Here we look at 10 films with (100) faces. Their mean nearest-neighbour distance and work function, as listed below, are results of calculations with PBE, performed in SIESTA.

| crystal | crystal structure | film | mean nearest-neighbour distance (Å) | work function (eV) |
|---|---|---|---|---|
| IrO2(100) | – | 11 Å, O at the surface | 1.9711 | 6.1 |
| TaNbAsP(100) | Imm2 | 10.2 Å | 2.5117 | 4.4 |
| Ti2Al3Ga3(100) | – | 8 Å, Al at the surface | 2.7053 | 4.1 |
| LaIrSi3(100) | I4mm | 6.4 Å | 2.5462 | 3.8 |
| BaNi2As2(100) | I4/mmm | 8.2 Å | 2.5373 | 3.5 |
| LaNi2Si2(100) | – | 8 Å, La at the surface | 2.4352 | 3.5 |
| Li2Ag5(100) | C2/m | 9.6 Å | 2.7543 | 3.4 |
| TiTaMo3(100) | – | 13 Å, Ta at the surface | 2.6723 | 3.3 |
| BaZn2Al2(100) | – | 9 Å, Zn at the surface | 2.8025 | 2.0 |
| RbHg2(100) | Imma | 8.0 Å | 3.2551 | 1.8 |

The mean nearest-neighbour distance ranges from 1.9711 Å for IrO2(100) to 3.2551 Å for RbHg2(100). When we compare work function and mean nearest-neighbour distance, we find that they tend to move in opposite directions: a larger work function mostly goes with a smaller mean nearest-neighbour distance. The trend does not hold for Ti2Al3Ga3(100) and BaNi2As2(100). Although the work function of Ti2Al3Ga3(100) is larger (4.1 eV compared with 3.5 eV), its mean nearest-neighbour distance of 2.7053 Å is larger than the 2.5373 Å of BaNi2As2(100).